Calculated elastic constant C44, elastic constant C11 and transverse speed of sound for crystals of three elements

For 10 crystals of three elements, elastic constant C44, elastic constant C11 and transverse speed of sound were calculated with PET-MAD-S 1.6 using UPET 0.3.1 and are tabulated below.

```
crystal   structure  C44 (GPa)  C11 (GPa)  transverse speed of sound (km/s)
TiSi4C5       I-4m2      125.9     435.54                             6.019
ZrHfN2     P6_3/mmc      168.3     418.82                             3.908
ScRuB         P-62m      115.1     285.37                             3.793
Ca2NF         P-3m1       12.1     146.94                             3.123
ScTiIr4       F-43m      108.5     342.07                             2.520
KSnP         P6_3mc       18.9      62.60                             2.369
AlCuTe2         R3m       19.0      88.58                             2.057
Ta2NbRu3     P4/mmm       38.7     298.62                             1.917
Cs4SnS4       P-43m        8.0      29.03                             1.546
CuAu2Sn3   P6_3/mmc       24.1     107.89                             1.515
```

Elastic constant C11 and elastic constant C44 tend to rise together. Ca2NF is an exception: its elastic constant C11 is higher than that of AlCuTe2 (146.94 GPa against 88.58 GPa), yet its elastic constant C44 is lower (12.1 GPa against 19.0 GPa).

At 168.3 GPa, the elastic constant C44 of ZrHfN2 is the highest elastic constant C44 in the table. At 8.0 GPa, that of Cs4SnS4 is the lowest elastic constant C44. For the 3 crystals that contain tin, the elastic constant C44 averages 17.0 GPa. The remaining crystals average 83.9 GPa.